### Density, mean nearest-neighbour distance and lattice parameter b of crystals of space group Pmmm that contain copper

Below are calculated values of the density, mean nearest-neighbour distance and lattice parameter b for 9 crystals of space group Pmmm that contain copper. The method throughout was PBE, run in the unnamed plane-wave code.

| crystal | density (g/cm³) | mean nearest-neighbour distance (Å) | b (Å) |
|---|---|---|---|
| ZnAlCuSb2 | 6.056 | 2.708 | 4.07 |
| Al7Cu4Ru | 4.650 | 2.523 | 5.07 |
| Zn2NiCu | 8.370 | 2.557 | 3.42 |
| Al7Cu4Ir | 5.424 | 2.533 | 5.09 |
| ZnGaCuSb2 | 6.660 | 2.727 | 4.03 |
| Fe2Ni5Cu | 8.624 | 2.495 | 3.58 |
| Sr2InCu3O7 | 5.981 | 2.054 | 3.89 |
| Al7NiCu4 | 4.423 | 2.516 | 5.16 |
| ZnTlCuSb2 | 7.401 | 2.776 | 3.66 |

Lattice parameter b runs from 3.42 Å for Zn2NiCu up to 5.16 Å for Al7NiCu4. There is a general tendency in the table for a higher density to go with a smaller lattice parameter b, although it does not hold for every pair. Compare ZnAlCuSb2 and Sr2InCu3O7. Although ZnAlCuSb2 has the higher density (6.056 g/cm³, with 5.981 g/cm³ for Sr2InCu3O7), its lattice parameter b is larger, at 4.07 Å against 3.89 Å. The 4 crystals that contain aluminium have a mean lattice parameter b of 4.85 Å, against 3.72 Å for the others. As is usual with PBE, volumes are likely slightly overestimated and densities slightly underestimated.